# The distance to the site's neighbours, change in volume per atom and substitution energy of cobalt-doped crystals

For 16 cobalt-doped crystals, the distance to the site's neighbours, change in volume per atom and substitution energy were computed with PBEsol in VASP, and the results appear in the table.

```
crystal    crystal structure                                                               defect  mean distance to neighbours (Å)  change in volume (%)  substitution energy (eV)
MgMn2O4                 Fddd                                           Co-doped, cell of 28 atoms                            1.901                -1.929                       2.0
AlCu                  P4/mmm  Co-doped, +1.5% biaxial strain in the (001) plane, cell of 32 atoms                            2.693                -1.725                      -1.4
SiSn                    R-3m                                           Co-doped, cell of 28 atoms                            2.370                -1.062                       1.4
HfN                rock salt                                           Co-doped, cell of 32 atoms                            2.253                -0.978                       4.8
BiFeO3                   R3c                                           Co-doped, cell of 30 atoms                            2.016                -0.921                       1.1
NiS2                    Pa-3                                           Co-doped, cell of 24 atoms                            2.265                -0.895                      -0.4
Al5Cu                   Cmmm                                           Co-doped, cell of 36 atoms                            2.700                -0.894                      -0.6
IrMo3                  Pm-3n                                           Co-doped, cell of 32 atoms                            2.711                -0.756                       0.7
CuAuSb2                P-3m1                                           Co-doped, cell of 36 atoms                            2.648                -0.698                      -0.4
BaCu2As2              I4/mmm                                           Co-doped, cell of 25 atoms                            2.308                -0.390                      -0.2
ZrNi2            cubic Laves                                           Co-doped, cell of 24 atoms                            2.427                -0.281                       0.1
Li2TaNbO6                 R3                                           Co-doped, cell of 40 atoms                            2.118                -0.228                       3.8
NiPtSi                  Imm2    Co-doped, +3% biaxial strain in the (110) plane, cell of 24 atoms                            2.607                -0.184                       0.1
CuInS2                 I-42d                                           Co-doped, cell of 32 atoms                            2.208                -0.137                       0.9
FeNiAs4                 R-3m                                           Co-doped, cell of 24 atoms                            2.471                 0.205                      -0.3
FeSe2                   Pnnm                                           Co-doped, cell of 24 atoms                            2.360                 0.542                       0.3
```

Broadly, the crystals with the larger distances to the site's neighbours were those with the lower substitution energies. The tendency did not hold for Co-doped IrMo3 and Co-doped NiS2. Although Co-doped IrMo3 had the larger distance to the site's neighbours, 2.711 Å against 2.265 Å, its substitution energy was higher (0.7 eV against -0.4 eV).

Co-doped HfN and Co-doped NiS2 matched closely in distance to the site's neighbours, with 2.253 Å and 2.265 Å, while their substitution energies of 4.8 eV and -0.4 eV were clearly apart. The 3 crystals that contain oxygen had a mean substitution energy of 2.3 eV, the rest one of 0.4 eV. The substitution energy ranged from -1.4 eV for Co-doped AlCu to 4.8 eV for Co-doped HfN. The defects were neutral, and their energies referred to atoms exchanged with the pure elements.